Calculations with PBE in ABINIT supply the density and lattice parameter a of 8 crystals of space group R3m that contain carbon, and the table collects the results. While the other values are calculated, the mean atomic mass simply follows from the chemical formula of each crystal.

| crystal | mean atomic mass (u) | density (g/cm³) | a (Å) |
|---|---|---|---|
| HfAlWC | 100.3 | 11.09 | 3.1372 |
| TaVSiC | 68.0 | 8.70 | 3.0390 |
| SiC | 20.0 | 3.18 | 3.0921 |
| TaAlWC | 100.9 | 11.77 | 3.0604 |
| HfC | 95.3 | 9.96 | 3.6327 |
| TiAlWC | 67.7 | 8.18 | 3.0285 |
| Ga2CS | 45.9 | 4.59 | 3.5130 |
| TaVMo2C4 | 59.0 | 9.50 | 3.0889 |

The two ends of the table in lattice parameter a are HfC, with 3.6327 Å, and TiAlWC, with 3.0285 Å, the former having the largest lattice parameter a and the latter the smallest lattice parameter a. Comparing the lattice parameter a with the mean atomic mass across the table, we find no consistent pattern connecting them. Although TaVSiC and TaAlWC hardly differ in lattice parameter a (3.0390 Å and 3.0604 Å), they are clearly apart in mean atomic mass, the values being 68.0 u for TaVSiC and 100.9 u for TaAlWC.